# Computed values of maximum shift of a host atom, outward shift of the neighbours and defect formation energy for hafnium vacancies in crystals that contain oxygen

Listed below are the maximum shift of a host atom, outward shift of the neighbours and defect formation energy of 10 hafnium vacancies in crystals that contain oxygen. None of the values is taken from experiment: each was calculated with MACE-MPA-0+D3(BJ), with MACE used for the runs.

```
crystal    crystal structure                                      defect  max. shift of a host atom (Å)  mean outward shift of neighbours (Å)  defect formation energy (eV)
Zr3HfO8                P-4m2                Hf vacancy, cell of 47 atoms                          0.431                                   0.4                          16.1
ZrHfO4                  Pban                Hf vacancy, cell of 23 atoms                          0.520                                   0.3                          16.6
ZrHfTeO3                   –         Hf vacancy, sheet, cell of 23 atoms                          0.470                                   0.3                           7.2
Y2Hf2O7                 C2/m                Hf vacancy, cell of 32 atoms                          1.060                                   0.3                          16.0
ZrHf3O8                I-42m  Hf vacancy (site 2 of 2), cell of 47 atoms                          0.273                                   0.2                          16.6
HfO2                P4_2/nmc                Hf vacancy, cell of 47 atoms                          0.277                                   0.2                           5.1
Hf3TiO8                I-42m  Hf vacancy (8-fold site), cell of 23 atoms                          0.349                                   0.2                          16.9
ZrHf2TiO8                 Pm  Hf vacancy (site 1 of 2), cell of 23 atoms                          0.558                                   0.2                          15.0
Hf2SiGeO8              I-4m2  Hf vacancy (site 1 of 2), cell of 35 atoms                          0.191                                   0.1                          18.1
HfGeO4                  Cmmm                Hf vacancy, cell of 23 atoms                          0.185                                   0.1                          15.6
```

For the crystals listed here, the maximum shift of a host atom cannot be predicted from the defect formation energy in any clear way. The defects are neutral, and their energies are given for atoms exchanged with the pure elements.